For 17 crystals of space group Pm that contain phosphorus the table gives effective electron masses. The numbers were calculated with r2SCAN, run in VASP. The formula alone gives the mean atomic mass. It does not depend on the calculations.

\begin{tabular}{lrr}
\hline
crystal & mean atomic mass (u) & electron mass (mₑ) \\
\hline
B4PN3 & 15 & 0.427 \\
Na2AsPH8O10 & 15 & 0.640 \\
Al3P2N & 26 & 0.575 \\
AlGaInBP4 & 43 & 0.448 \\
Al2GaInP4 & 45 & 0.285 \\
Al4SbAsP2 & 46 & 0.313 \\
Al4Ga2As3P3 & 47 & 0.345 \\
Al4SbAs2P & 51 & 0.239 \\
Al5InAs5P & 55 & 0.317 \\
AlGa3SbAsP2 & 62 & 0.143 \\
AlIn3P4 & 62 & 0.136 \\
Al4In2As5P & 62 & 0.318 \\
Al6Sb4AsP & 63 & 0.217 \\
Ga4In4AsP7 & 64 & 0.090 \\
Ga4SbAsP2 & 67 & 0.169 \\
Al5In3Sb3As2P3 & 68 & 0.132 \\
Ga4In4As7P & 81 & 0.033 \\
\hline
\end{tabular}

- Mean atomic mass and effective electron mass roughly move against each other: where the mean atomic mass is higher, the effective electron mass is mostly smaller.
- Compare Al4In2As5P and Al2GaInP4. The mean atomic mass of Al4In2As5P is higher (62 u against 45 u), but its effective electron mass is larger (0.318 mₑ against 0.285 mₑ).
- The effective electron mass spans from Ga4In4As7P, at 0.033 mₑ, to Na2AsPH8O10, at 0.640 mₑ.